The table gives calculated values for 8 crystals that contain hafnium. It shows the shortest interatomic distance and band gap. We used PBEsol in the unnamed plane-wave code for all of them.

```
crystal    structure  shortest distance (Å)  band gap (eV)
Hf3N4           R-3m                   2.02           0.98
HfO2          Pca2_1                   2.03           4.36
HfO2            Pnma                   2.12           3.29
HfN        rock salt                   2.25           0.00
HfSi            Pnma                   2.45           0.00
HfS2          rutile                   2.49           0.26
HfV2     cubic Laves                   2.55           0.00
HfGe2       fluorite                   2.75           0.00
```

The largest shortest interatomic distance belongs to HfGe2, with 2.75 Å. The smallest shortest interatomic distance belongs to Hf3N4, with 2.02 Å. There is a trend in the table. Crystals with a larger shortest interatomic distance tend to have a smaller band gap. HfS2 and HfN go against this trend. The shortest interatomic distance of HfS2 is larger (2.49 Å against 2.25 Å). But its band gap is larger (0.26 eV against 0.00 eV). For shortest interatomic distance, Hf3N4 and HfO2 (Pca2_1) are almost equal (2.02 Å and 2.03 Å). For band gap, they are clearly apart (0.98 eV and 4.36 eV).